I ran PBEsol calculations in VASP 6.6.1 on 8 point defects in crystals that contain lithium to get their change in volume per atom, maximum gap near the Fermi level and maximum atomic spin moment. The table gives the results.

```
crystal    crystal structure                      defect  change in volume (%)  max. gap near the Fermi level (eV)  max. spin moment of an atom (μB)
LiTaO3                   R3c  Ba-doped, cell of 40 atoms                   4.5                                 2.5                              0.48
NaLiNb2O6                 R3                     8.33% F                   0.9                                 3.0                              0.36
Li5AgCl6               P-3m1  Se-doped, cell of 48 atoms                   0.9                                 2.6                              0.41
Li3PO4                Pmn2_1                    8.33% Mn                   2.5                                 2.6                              3.69
LiC                     Immm  Al-doped, cell of 32 atoms                   2.6                                 0.8                              0.06
Na3LiS4                 P3m1                     4.17% N                  -1.4                                 0.5                              0.40
LiTaGeO5                C2/c  Bi-doped, cell of 32 atoms                   3.0                                 2.4                              0.19
Li2FeP2S6               P312                    5.56% Te                   3.0                                 0.4                              3.27
```

In this set the maximum gap near the Fermi level is smallest for Li2FeP2S6 with 5.56% Te (0.4 eV) and largest for NaLiNb2O6 with 8.33% F (3.0 eV). The change in volume per atom and the maximum gap near the Fermi level appear unrelated here.